# Calculated elastic constant C11 and maximum zone-centre phonon frequency without LO shift of crystals that contain magnesium

Below are 9 crystals that contain magnesium with their elastic constant C11 and maximum zone-centre phonon frequency without LO shift. All values are calculated, with PET-OMat-S in UPET 0.3.1.

```
crystal              C11 (GPa)  max. phonon at Γ, no LO shift (cm⁻¹)
Mg3Pd (Cu3Au type)        66.2                                   305
Mg2SiSnN4 (I-4)          216.0                                   745
Mg2Co (CdI2 type)         93.8                                   260
Mg2Fe3Co3C2 (P4mm)       326.4                                   680
Mg4Hg2SeS5 (P3m1)         75.0                                   368
Mg4SnTeSe4 (R3m)          95.2                                   297
MgCu3O4 (P3m1)           170.3                                   564
Mg4PbAs2P2 (P4/mmm)       84.0                                   375
LiMgAs (P4/nmm)          119.1                                   411
```

Where the elastic constant C11 is higher, the maximum zone-centre phonon frequency without LO shift tends to be higher too. One deviation concerns Mg2Co and Mg3Pd: with 93.8 GPa against 66.2 GPa, Mg2Co has the higher elastic constant C11, yet its maximum zone-centre phonon frequency without LO shift, 260 cm⁻¹, is lower than the 305 cm⁻¹ of Mg3Pd. The tendency likewise fails for Mg4SnTeSe4 and Mg4Hg2SeS5. With 95.2 GPa, Mg4SnTeSe4 has the higher elastic constant C11 of the two (Mg4Hg2SeS5: 75.0 GPa), and still its maximum zone-centre phonon frequency without LO shift of 297 cm⁻¹ is lower than the 368 cm⁻¹ of Mg4Hg2SeS5.